### The gap between filled and empty levels and maximum atomic spin moment of point defects in crystals that contain oxygen

Below, 8 point defects in crystals that contain oxygen are compared by their gap between filled and empty levels and maximum atomic spin moment, each calculated with DSH as implemented in the unnamed code. The geometries were taken from an earlier relaxation carried out with HSE06.

| crystal | crystal structure | defect | gap between filled and empty levels (eV) | max. spin moment of an atom (μB) |
|---|---|---|---|---|
| HfO2 | P4_2/nmc | W-doped, cell of 48 atoms | 4.33 | 1.18 |
| Si2N2O | Cmc2_1 | Ir-doped, cell of 60 atoms | 4.14 | 0.49 |
| Ta2O5 | C2/c | Na-doped, cell of 28 atoms | 3.78 | 1.39 |
| ZrSiO4 | I4_1/a | As-doped, cell of 24 atoms | 2.50 | 0.34 |
| CaTiO3 | Pnma | P-doped, cell of 40 atoms | 1.95 | 0.45 |
| Ti4Bi2O11 | C2/m | P-doped, cell of 34 atoms | 1.79 | 0.31 |
| Ca2VO3 | C2/m | Zr-doped, cell of 48 atoms | 1.35 | 2.47 |
| PbTiO3 | P4mm | Si-doped, cell of 30 atoms | 1.32 | 0.56 |

For these crystals, the gap between filled and empty levels and the maximum atomic spin moment appear to vary independently of each other. Taken as a group, the 3 crystals that contain titanium show a mean maximum atomic spin moment of 0.44 μB. For the remaining crystals the mean is 1.17 μB.